For 17 crystals that contain indium, the volume per atom and density were calculated with PBE, using VASP, and the results are collected in the following table. Of the quantities listed, only the mean atomic mass is independent of the calculations, since it is fixed by the formula.

| crystal | structure | volume per atom (Å³) | mean atomic mass (u) | density (g/cm³) |
|---|---|---|---|---|
| AlIn2 | fluorite | 26.6 | 85.54 | 5.3 |
| In3F2 | R-3c | 22.5 | 76.49 | 5.6 |
| ScIn3N2 | P-3m1 | 17.9 | 69.57 | 6.5 |
| InW3 | Cu3Au type | 17.0 | 166.58 | 16.2 |
| In3As | P6mm | 33.6 | 104.85 | 5.2 |
| ScIn4 | P-43m | 31.9 | 100.85 | 5.2 |
| In2Sb3O | P-4m2 | 26.2 | 101.82 | 6.5 |
| InSbO2 | Cm | 16.5 | 67.14 | 6.8 |
| InBiSe4 | P4/mmm | 25.3 | 106.61 | 7.0 |
| In3O | P3m1 | 22.7 | 90.11 | 6.6 |
| GaIn3P4 | I-42m | 24.9 | 67.26 | 4.5 |
| InBiSe4 | I222 | 37.2 | 106.61 | 4.8 |
| Zn2InO | P4/mmm | 18.0 | 65.39 | 6.0 |
| InBiO4 | P2/c | 13.7 | 64.63 | 7.8 |
| In3P | Cmmm | 24.4 | 93.86 | 6.4 |
| In3As | P6_3/mmc | 25.9 | 104.85 | 6.7 |
| ScInS3 | P6/mmm | 29.1 | 51.19 | 2.9 |

Crystals with a higher density tend, on the whole, to have a smaller volume per atom. InBiSe4 (P4/mmm) departs from this tendency. Its density is higher than that of Zn2InO (7.0 g/cm³ against 6.0 g/cm³), yet its volume per atom is larger (25.3 Å³ against 18.0 Å³). The greater density of InBiSe4 (P4/mmm) relative to Zn2InO, despite its larger volume per atom, follows from its mean atomic mass of 106.61 u, compared with 65.39 u. Density being mean atomic mass over volume per atom, no further explanation is required. The volume per atom ranges from 13.7 Å³ for InBiO4 to 37.2 Å³ for InBiSe4 (I222).